The following table gives volume per atom, Fermi velocity and maximum zone-centre phonon frequency without LO shift for 7 crystals that contain tantalum. Each value is a calculated one. The method is r2SCAN, and the program is the unnamed code.

| crystal | volume per atom (Å³) | mean Fermi velocity (×10⁵ m/s) | max. phonon at Γ, no LO shift (cm⁻¹) |
|---|---|---|---|
| TaW2Mo (P4/mmm) | 16.26 | 8.1 | 234.2 |
| TaMoC2 (P-3m1) | 11.09 | 4.0 | 646.6 |
| TaAl2Ni (Heusler) | 14.38 | 3.3 | 308.4 |
| TaVC2 (P4/mmm) | 10.18 | 5.4 | 687.2 |
| TaW (Cmmm) | 16.78 | 6.5 | 195.2 |
| TaWAs2 (Pmm2) | 16.73 | 4.4 | 273.2 |
| Ta2Ru (I4/mmm) | 16.47 | 3.8 | 204.2 |

- TaW has the largest volume per atom in the table, 16.78 Å³. TaVC2 has the smallest, 10.18 Å³.
- In most cases, a higher maximum zone-centre phonon frequency without LO shift comes with a smaller volume per atom.
- TaWAs2 and TaW2Mo break the pattern. The maximum zone-centre phonon frequency without LO shift is 273.2 cm⁻¹ for TaWAs2 and 234.2 cm⁻¹ for TaW2Mo. The volume per atom is 16.73 Å³ for TaWAs2 and 16.26 Å³ for TaW2Mo, so that of TaWAs2 is larger.
- The 3 crystals that contain tungsten have a mean volume per atom of 16.59 Å³. The others have a mean of 13.03 Å³.